The table lists density and Fermi velocity for 11 crystals that contain tellurium, calculated at the r2SCAN+rVV10 level with the unnamed plane-wave code.

| crystal | density (g/cm³) | mean Fermi velocity (×10⁵ m/s) |
|---|---|---|
| HgTe (rock salt) | 9.9 | 8.0 |
| AlBTeC (P3m1) | 4.8 | 10.1 |
| VTe2 (CdI2 type) | 6.5 | 2.5 |
| PtTe2 (CdI2 type) | 10.0 | 5.4 |
| MoTe2 (CdI2 type) | 7.5 | 3.3 |
| GeSnTe2 (P4mm) | 6.1 | 5.0 |
| CrTe2 (P-3m1) | 6.5 | 6.2 |
| NbTe2 (R3m) | 7.1 | 2.6 |
| CdTe (rock salt) | 7.2 | 5.1 |
| SiTe2 (CdI2 type) | 5.6 | 5.2 |
| ReTeS (R3m) | 9.1 | 2.9 |

The Fermi velocity appears unrelated to the density within this set.